## A table of distance to the site's neighbours, change in volume per atom and density of states near the Fermi level for point defects in crystals that contain carbon

We calculated the distance to the site's neighbours, change in volume per atom and density of states near the Fermi level of 8 point defects in crystals that contain carbon with PBE in VASP 6.6.1, and the results are listed below.

```
crystal     crystal structure                                          defect  mean distance to neighbours (Å)  change in volume (%)  DOS within 0.4 eV of the Fermi level (states/eV per atom)
Ta3Nb3C2N4                 Pm                                           25% O                             2.19                  0.01                                                        0.1
Zr3HfC2N2                  Cm                                         12.5% S                             2.50                  2.81                                                        0.3
Zr4CN3                   R-3m                                        6.25% Hf                             2.26                 −0.26                                                        0.3
Ti5Al2C3                 R-3m                                          20% Nb                             2.25                  1.71                                                        0.4
HfNbC2                  P-6m2                       N-doped, cell of 36 atoms                             2.38                 −0.28                                                        0.4
Sc3PbC                 P4/mmm  25% N, −1.5% biaxial strain in the (001) plane                             2.25                 −0.50                                                        0.5
TiCrAlC                P6_3mc                       V-doped, cell of 32 atoms                             2.03                 −0.84                                                        0.6
Ba3C                 P6_3/mcm                                        16.7% Zr                             2.08                −11.18                                                        1.0
```

- Of all the crystals in the table, Zr3HfC2N2 with 12.5% S has the largest change in volume per atom at 2.81 %, while Ba3C with 16.7% Zr has the smallest change in volume per atom at −11.18 %.
- If you sort the crystals by density of states near the Fermi level, the change in volume per atom generally falls as you go, if not at every single step.
- Ti5Al2C3 with 20% Nb goes against this: its density of states near the Fermi level is higher than that of Zr4CN3 with 6.25% Hf (0.4 states/eV per atom against 0.3 states/eV per atom), yet its change in volume per atom is larger (1.71 % against −0.26 %).